Point defects in crystals that contain niobium, with defect formation energy and density of states near the Fermi level

Below are 11 point defects in crystals that contain niobium, each with its defect formation energy and density of states near the Fermi level as calculated with PBEsol in the unnamed code.

```
crystal    crystal structure                                                defect  defect formation energy (eV)  DOS within 0.4 eV of the Fermi level (states/eV per atom)
Ti2NbAl9                C2/m                   Nb-on-Ti antisite, cell of 36 atoms                          -0.1                                                      0.328
Nb5Ge3B             P6_3/mcm                          Ge vacancy, cell of 35 atoms                           3.3                                                      0.498
Nb3P2C                   R32                      O interstitial, cell of 25 atoms                          -2.7                                                      0.467
Nb2Al3Ni            P6_3/mmc                          Al vacancy, cell of 35 atoms                           3.1                                                      0.612
NbNiSi          half-Heusler                   Ni-on-Nb antisite, cell of 24 atoms                           0.0                                                      0.616
NbV3O8                  Cmmm                      O interstitial, cell of 25 atoms                           0.7                                                      0.397
TaNbP2                    Cm                     Ta interstitial, cell of 37 atoms                           6.0                                                      0.330
Nb2GaC              P6_3/mmc                   Ga-on-Nb antisite, cell of 32 atoms                           3.1                                                      0.393
NbPt2Si3              Pmc2_1  Si vacancy (next to 4 Nb and 2 Pt), cell of 23 atoms                           3.1                                                      0.445
HfTi2NbO8                 Cm                     Ti interstitial, cell of 37 atoms                           0.4                                                      0.370
Nb4Sn3                I4/mmm    Sn-on-Nb antisite (14-fold site), cell of 35 atoms                           2.1                                                      0.545
```

The defect formation energy ranges from -2.7 eV for the O interstitial in Nb3P2C up to 6.0 eV for the Ta interstitial in TaNbP2. Knowing the density of states near the Fermi level of a crystal in this table tells us little about its defect formation energy. Same density of states near the Fermi level within a small margin, 0.328 states/eV per atom for the Nb-on-Ti antisite in Ti2NbAl9 and 0.330 states/eV per atom for the Ta interstitial in TaNbP2, but a clear gap in defect formation energy: -0.1 eV and 6.0 eV.

These are neutral defects. Atoms removed or added are exchanged with the pure elements.